**Computed volume per atom and bulk modulus of crystals of three elements**

This table holds volume per atom and bulk modulus of 14 crystals of three elements. None of it is measured. I calculated everything with PBEsol in the unnamed code.

```
crystal,structure,volume per atom (Å³),bulk modulus (GPa)
Ta2NbC3,P-62c,11.91,269.90
Sc6Ga2O,Fm-3m,18.02,86.90
MoSiC2,P-4m2,11.60,217.43
RuWO5,Amm2,12.76,218.94
Fe2NiPt5,I4/mmm,13.83,247.90
Mg2V2O7,C2/m,12.04,110.93
RuWN,P4/nmm,11.35,357.09
TiSiC2,P3m1,11.57,190.47
Ta5V3N8,Amm2,9.73,353.84
ScGaAu,P6_3mc,17.84,106.19
NiCu2Sn,Amm2,13.27,150.14
AlCu2Sn3,Fmm2,18.83,81.05
HfNbN,P3m1,14.21,226.27
WMoC,Pmn2_1,12.23,334.90
```

The volume per atom is largest for AlCu2Sn3, with 18.83 Å³, and smallest for Ta5V3N8, with 9.73 Å³. Where the bulk modulus is higher, the volume per atom is mostly smaller. Compare HfNbN and Mg2V2O7. The bulk modulus of HfNbN is higher (226.27 GPa against 110.93 GPa), but its volume per atom, 14.21 Å³, is larger than that of Mg2V2O7, 12.04 Å³.